Calculated Debye temperature, estimated Vickers hardness and electronic permittivity of crystals that contain nitrogen

Given below are Debye temperature, estimated Vickers hardness and electronic permittivity of 10 crystals that contain nitrogen, as calculated with PBEsol using the unnamed plane-wave code.

```
crystal            elastic Debye temperature (K)  estimated Vickers hardness (GPa)  electronic relative permittivity
B3P2N (Cmc2_1)                           1221.09                              29.9                              8.65
AlN (zinc blende)                         913.85                              17.9                              4.65
Al4GaN5 (R3m)                             822.63                              17.5                              4.86
Al5AsN4 (I-4)                             703.50                              13.0                              6.33
Al4GaInN6 (Cm)                            688.92                              15.1                              5.25
AlGa2N3 (I-4m2)                           680.39                              16.5                              5.45
AlGa5N6 (R3)                              647.34                              16.4                              5.63
GaN (wurtzite)                            616.18                              16.2                              5.90
GaN (zinc blende)                         612.12                              16.0                              6.00
Ge3N4 (P6_3/m)                            561.26                              12.0                              5.19
```

In this table, the electronic permittivity does not follow the estimated Vickers hardness in any clear way. At 8.65, the electronic permittivity of B3P2N is the highest in the table. The lowest is that of AlN, at 4.65.